Using UPET 0.3.1 with PET-MAD-S 1.6, we computed the density and volume per atom of 12 crystals that contain cobalt. The table summarizes the results. No calculation is needed for the mean atomic mass, which the formula fixes.

```
crystal      structure  density (g/cm³)  volume per atom (Å³)  mean atomic mass (u)
VCoO4             Cmmm             5.34                  9.02                 28.98
Co3O4            Fd-3m             6.34                  9.01                 34.40
Li2Co3BiO8        R-3m             6.20                 10.09                 37.69
CoNi2Cu3P3        Amm2             7.40                 11.47                 51.10
TiCo           WC type             6.78                 13.08                 53.40
HfCo2Si2        I4/mmm             8.96                 13.07                 70.51
CoPdGe2         Pmn2_1             8.88                 14.52                 77.65
Co2Pt2Si3Ge         Pm            10.09                 13.67                 83.11
CoCuAgSn          Pmm2             9.68                 14.98                 87.26
CoAuAs2          P-3m1            10.11                 16.66                101.44
TiCo3Ir3Mo       P-4m2            14.39                 12.94                112.16
Ta2Co3IrRu2       C2/m            14.47                 13.39                116.63
```

Of all entries, CoAuAs2 has the largest volume per atom, at 16.66 Å³, and Co3O4 the smallest, at 9.01 Å³. Broadly, a higher mean atomic mass goes with a larger volume per atom in this set. TiCo3Ir3Mo runs against this trend: its mean atomic mass is higher than that of CoPdGe2 (112.16 u against 77.65 u), yet its volume per atom, at 12.94 Å³, is smaller than the 14.52 Å³ of CoPdGe2. Taken as a group, the 3 crystals that contain oxygen have a mean volume per atom of 9.37 Å³, while the others have one of 13.75 Å³.